Below, 14 films that contain germanium with their mean nearest-neighbour distance, ionisation energy and surface energy, each value calculated at the r2SCAN level in the unnamed code.

| crystal | crystal structure | film | mean nearest-neighbour distance (Å) | ionisation energy (eV) | surface energy (J/m²) |
|---|---|---|---|---|---|
| Ti2Pt2SiGe(11-20) | R3m | 8.3 Å | 2.480 | 4.32 | 2.19 |
| Si4GeC(110) | P-1 | 9.2 Å | 2.017 | 4.94 | 2.06 |
| SiGeO4(100) | C2/m | 8.7 Å | 1.779 | 6.62 | 1.93 |
| TiGeO4(010) | Cmmm | 9.6 Å | 1.877 | 7.77 | 1.27 |
| SnGeSiC(11-20) | R3m | 7.5 Å | 2.044 | 4.72 | 1.25 |
| Ti2GeSnO8(010) | Immm | 9.8 Å | 1.896 | 7.76 | 1.25 |
| HfGeSe(100) | P4/nmm | 7.4 Å | 2.651 | 4.63 | 1.24 |
| GeSn5C4(11-20) | R3m | 7.5 Å | 2.186 | 4.70 | 1.17 |
| ZrGeO4(010) | Cmmm | 6.7 Å | 1.899 | 7.80 | 1.01 |
| GeSn2C(100) | Pmn2_1 | 7.8 Å | 2.270 | 4.58 | 0.92 |
| Si3Ge4C(11-20) | R3m | 3.7 Å | 2.157 | 5.10 | 0.65 |
| Ag2GeTeS2(010) | Imm2 | 11.9 Å | 2.369 | 5.14 | 0.27 |
| GeSn4Te4Se(11-20) | R3m | 4.3 Å | 2.837 | 4.91 | 0.18 |
| GeSnSb2Te5(010) | Cm | 12.4 Å | 2.808 | 4.63 | 0.13 |

Crystals with a higher ionisation energy tend to have a smaller mean nearest-neighbour distance, though not without exceptions. Compare GeSn4Te4Se(11-20) with GeSn2C(100): ionisation energy 4.91 eV against 4.58 eV, so GeSn4Te4Se(11-20) has the higher ionisation energy. Its mean nearest-neighbour distance, 2.837 Å, is still larger than the 2.270 Å of GeSn2C(100). Another case of this kind concerns Ag2GeTeS2(010) and SnGeSiC(11-20). Of the two, Ag2GeTeS2(010) has the higher ionisation energy, 5.14 eV as opposed to 4.72 eV, whereas its mean nearest-neighbour distance is larger: 2.369 Å against 2.044 Å for SnGeSiC(11-20).